Calculations with LDA, carried out in SIESTA, yielded the maximum atomic spin moment and gap between filled and empty levels of the 13 phosphorus-doped crystals shown in the table. The structures used had been relaxed beforehand with r2SCAN.

| crystal | crystal structure | defect | max. spin moment of an atom (μB) | gap between filled and empty levels (eV) |
|---|---|---|---|---|
| K2SeS2 | Cmc2_1 | P-doped, cell of 30 atoms | 0.445 | 0.364 |
| Ba2I2O | Ibam | P-doped, cell of 50 atoms | 0.710 | 0.183 |
| SiCO4 | I4_1md | P-doped, cell of 24 atoms | 0.428 | 0.096 |
| MoO3 | P2_1/c | P-doped, cell of 32 atoms | 0.489 | 0.192 |
| Na2MgSe2 | Ibam | P-doped, cell of 30 atoms | 0.624 | 0.079 |
| LiHS | Pmc2_1 | P-doped, cell of 24 atoms | 0.646 | 0.440 |
| ZnWO4 | P2/c | P-doped, cell of 24 atoms | 0.552 | 0.502 |
| Zn2Sn3O8 | P6_3mc | P-doped, cell of 26 atoms | 0.465 | 0.000 |
| Al2SiO5 | Pnma | P-doped, cell of 32 atoms | 0.728 | 0.275 |
| CsIO3 | R3m | P-doped, cell of 45 atoms | 0.713 | 0.149 |
| SrS | rock salt | P-doped, cell of 54 atoms | 0.569 | 0.000 |
| MgSc2GeO6 | P2_1/c | P-doped, cell of 40 atoms | 0.609 | 0.560 |
| Li2O | antifluorite | P-doped, cell of 48 atoms | 0.505 | 0.000 |

Within this set, the maximum atomic spin moment gives no clear indication of the gap between filled and empty levels.